Films with (010) faces: density of states near the Fermi level and work function

Calculated values of the density of states near the Fermi level and work function are reported here for 7 films with (010) faces. All calculations used PBE as implemented in GPAW 26.7.0. The structures used here are those obtained from an earlier relaxation with PBEsol.

```
crystal,crystal structure,film,DOS within 0.2 eV of the Fermi level (states/eV per atom),work function (eV)
CuF2(010),P2_1/c,11.6 Å,0.79,7.2
InPt4Sb(010),C2/m,4.0 Å,0.53,4.8
TaW(010),–,"9 Å, Ta at the surface",0.79,4.8
Co4SiGe3(010),Cm,7.3 Å,0.83,4.6
W2MoSi5Ge(010),Cm,4.6 Å,0.52,4.5
CoNiSi2(010),Pmc2_1,11.5 Å,0.50,4.2
Na6ZnSn2(010),C2/m,8.1 Å,0.38,3.2
```

Among the crystals listed, Co4SiGe3(010) has the highest density of states near the Fermi level (0.83 states/eV per atom) and Na6ZnSn2(010) the lowest (0.38 states/eV per atom). Work function and density of states near the Fermi level broadly go together in this set, with a larger work function usually matched by a higher density of states near the Fermi level. The tendency does not hold for CuF2(010) and Co4SiGe3(010). Although CuF2(010) has a larger work function (7.2 eV, against 4.6 eV for Co4SiGe3(010)), its density of states near the Fermi level of 0.79 states/eV per atom is lower than the 0.83 states/eV per atom of Co4SiGe3(010).